Calculated change in volume per atom and distance to the site's neighbours for manganese-doped crystals

PBEsol calculations with VASP 6.6.1 were performed for 14 manganese-doped crystals, and the resulting change in volume per atom and distance to the site's neighbours are given in the table.

```
crystal,crystal structure,defect,change in volume (%),mean distance to neighbours (Å)
InN,zinc blende,"Mn-doped, cell of 32 atoms",-1.8,1.94
Na4MgAu,I422,"Mn-doped, cell of 24 atoms",-1.7,2.62
NiSi2,fluorite,"Mn-doped, cell of 24 atoms",-1.1,2.29
CdS,rock salt,"Mn-doped, cell of 32 atoms",-1.0,2.59
AlCu,NiAs type,"Mn-doped, cell of 36 atoms",-0.1,2.67
NaLiNb2O6,R3,"Mn-doped, cell of 40 atoms",0.2,2.21
MgZnO2,P3m1,"Mn-doped, cell of 36 atoms",0.5,2.03
CoSi,P2_13,"Mn-doped, cell of 32 atoms",0.5,2.52
Zr2TiN3,P-3m1,"Mn-doped, cell of 24 atoms",0.5,2.21
SiC,P6_3mc,"Mn-doped, cell of 32 atoms",0.5,1.94
CuI,wurtzite,"Mn-doped, cell of 36 atoms",0.9,2.66
Cu2ZnSnSe4,I-4,"Mn-doped, +2.4% biaxial strain in the (001) plane, cell of 32 atoms",1.1,2.48
ZnCu2GeSe4,I-42m,"Mn-doped, cell of 32 atoms",1.6,2.45
LiInO2,I4_1/amd,"Mn-doped, cell of 32 atoms",2.0,2.18
```

The distance to the site's neighbours and the change in volume per atom of the listed crystals do not appear to be correlated in any clear way.